Calculated distance to the site's neighbours and change in volume per atom across lithium-doped crystals

This table covers 8 lithium-doped crystals. Its columns show the distance to the site's neighbours and change in volume per atom. Each value is the result of a calculation with MACE-MPA-0+D3(BJ), done in MACE.

```
crystal	crystal structure	defect	mean distance to neighbours (Å)	change in volume (%)
MgZnTe2	R3m	Li-doped, cell of 28 atoms	2.746	1.84
MgZnSe2	R3m	Li-doped, cell of 28 atoms	2.470	0.27
Zn2CdHgSe2S2	Pm	Li-doped, cell of 32 atoms	2.408	-1.63
Mg2ZnO3	P-3m1	Li-doped, cell of 54 atoms	2.170	-0.68
MgZn2O3	P2_1/m	Li-doped, cell of 24 atoms	2.149	-1.24
MgSiN2	Pna2_1	Li-doped, cell of 32 atoms	2.086	-0.93
MgZnO2	P3m1	Li-doped, cell of 36 atoms	1.991	-0.81
Cu3AgO2	R-3m	Li-doped, cell of 24 atoms	1.790	-2.10
```

Li-doped MgZnTe2 has the largest distance to the site's neighbours in the table, at 2.746 Å. Li-doped Cu3AgO2 has the smallest, at 1.790 Å. Sort the crystals by change in volume per atom, and the distance to the site's neighbours mostly climbs along with it. The tendency does not hold for Li-doped MgZnO2 and Li-doped Zn2CdHgSe2S2. With −0.81 % against −1.63 %, Li-doped MgZnO2 has the larger change in volume per atom, but with 1.991 Å against 2.408 Å, its distance to the site's neighbours is smaller. The 4 crystals that contain oxygen have a mean distance to the site's neighbours of 2.025 Å. The others average 2.428 Å.